## Crystals that contain arsenic: mean nearest-neighbour distance and density

Collected here are 9 crystals that contain arsenic together with their mean nearest-neighbour distance and density, as calculated in SevenNet 0.13.0 with SevenNet-0.

| crystal | structure | mean nearest-neighbour distance (Å) | density (g/cm³) |
|---|---|---|---|
| Ga2In2AsN3 | Fmm2 | 2.1195 | 6.025 |
| BeGeAsP | Pm | 2.2479 | 4.118 |
| CoAs3 | Im-3 | 2.3493 | 6.645 |
| Al6SbAsP4 | Cm | 2.4016 | 2.982 |
| Bi4AsBrO4 | C2/m | 2.4821 | 8.931 |
| KSrFe4As4 | C2/m | 2.5189 | 5.642 |
| GaInSbAs | P3m1 | 2.6421 | 5.306 |
| AlAs | rock salt | 2.6481 | 4.556 |
| In3BiAsP | Pm | 2.6731 | 5.744 |

Of the crystals in the table, Bi4AsBrO4 has the highest density, at 8.931 g/cm³, while Al6SbAsP4 has the lowest, at 2.982 g/cm³. For these crystals, there is no evident connection between the mean nearest-neighbour distance and the density. If we separate the 3 crystals that contain phosphorus from the rest, their mean density is 4.281 g/cm³, compared with 6.184 g/cm³ for the rest.